Calculated estimated Vickers hardness and Poisson's ratio: elemental crystals

This table covers 15 elemental crystals. For each crystal it gives estimated Vickers hardness and Poisson's ratio, as calculated with PET-OMat-S in UPET.

| crystal | structure | estimated Vickers hardness (GPa) | Poisson's ratio |
|---|---|---|---|
| C | Ia-3 | 80 | 0.033 |
| C | P4_32_12 | 77 | 0.053 |
| C | diamond | 74 | 0.081 |
| C | R-3 | 71 | 0.037 |
| Si | P6_3/mmc | 10 | 0.220 |
| Si | R-3 | 8 | 0.211 |
| Si | C2/m | 8 | 0.232 |
| Si | Ia-3 | 8 | 0.244 |
| Si | Cmcm | 7 | 0.248 |
| Ge | diamond | 6 | 0.198 |
| Ge | P6_3/mmc | 6 | 0.190 |
| Ge | Cmcm | 5 | 0.209 |
| Ge | Ia-3 | 5 | 0.241 |
| Sn | P6_3/mmc | 3 | 0.277 |
| Sn | diamond | 3 | 0.279 |

Crystals with a higher Poisson's ratio mostly have a lower estimated Vickers hardness. The rule has exceptions. One exception is Si (Ia-3). Its Poisson's ratio of 0.244 exceeds the 0.209 of Ge (Cmcm). Its estimated Vickers hardness, 8 GPa, is nevertheless higher than the 5 GPa of Ge (Cmcm). The mean Poisson's ratio is 0.051 for crystals that contain carbon. There are 4 of them. The remaining crystals average 0.232.